Tin-doped crystals and their computed maximum gap near the Fermi level, distance to the site's neighbours and change in volume per atom

For 16 tin-doped crystals, we calculated maximum gap near the Fermi level, distance to the site's neighbours and change in volume per atom with PBEsol as implemented in VASP, and the results are collected below.

| crystal | crystal structure | defect | max. gap near the Fermi level (eV) | mean distance to neighbours (Å) | change in volume (%) |
|---|---|---|---|---|---|
| Al4SbAs2P | P3m1 | Sn-doped, cell of 32 atoms | 0.4 | 2.591 | 2.195 |
| Al2Ga6As7P | P3m1 | Sn-doped, cell of 48 atoms | 0.5 | 2.639 | 1.518 |
| Sc3InN4 | I4/mmm | Sn-doped, cell of 32 atoms | 0.6 | 2.236 | -0.388 |
| ZrC | P6_3mc | Sn-doped, cell of 36 atoms | 0.6 | 2.206 | 0.207 |
| ScAlGaN3 | I4mm | Sn-doped, −2% biaxial strain in the (001) plane, cell of 30 atoms | 0.8 | 2.185 | 3.546 |
| Al3GaAs2P2 | Pm | Sn-doped, cell of 32 atoms | 0.9 | 2.581 | 1.459 |
| MgSiAs2 | I-42d | Sn-doped, cell of 32 atoms | 1.1 | 2.597 | 2.079 |
| Al2AsP | P3m1 | Sn-doped, cell of 36 atoms | 1.2 | 2.599 | 1.255 |
| Al3Ga2P5 | Imm2 | Sn-doped, cell of 30 atoms | 1.4 | 2.520 | 1.235 |
| Al2GaP3 | C222 | Sn-doped, cell of 24 atoms | 1.4 | 2.536 | 1.808 |
| ScAl2InN4 | I-4 | Sn-doped, −1% biaxial strain in the (001) plane, cell of 32 atoms | 2.3 | 2.139 | 0.473 |
| ScBiO3 | R3c | Sn-doped, cell of 30 atoms | 2.9 | 2.096 | 0.620 |
| YVO4 | I4_1/amd | Sn-doped, cell of 36 atoms | 3.0 | 1.931 | 2.495 |
| NaLiTa2O6 | R3 | Sn-doped, cell of 40 atoms | 3.2 | 2.051 | 0.807 |
| BPO4 | I-4 | Sn-doped, cell of 48 atoms | 3.3 | 2.075 | 5.771 |
| SrAs2O6 | P-31m | Sn-doped, cell of 27 atoms | 3.3 | 2.062 | 3.168 |

The largest distance to the site's neighbours in the table belongs to Sn-doped Al2Ga6As7P (2.639 Å), the smallest to Sn-doped YVO4 (1.931 Å). The maximum gap near the Fermi level and the distance to the site's neighbours tend to move in opposite directions: where the maximum gap near the Fermi level is larger, the distance to the site's neighbours is mostly smaller. The tendency does not hold for Sn-doped Al2AsP compared with Sn-doped Sc3InN4. Although the maximum gap near the Fermi level of Sn-doped Al2AsP is larger, at 1.2 eV against 0.6 eV, its distance to the site's neighbours of 2.599 Å is larger than the 2.236 Å of Sn-doped Sc3InN4.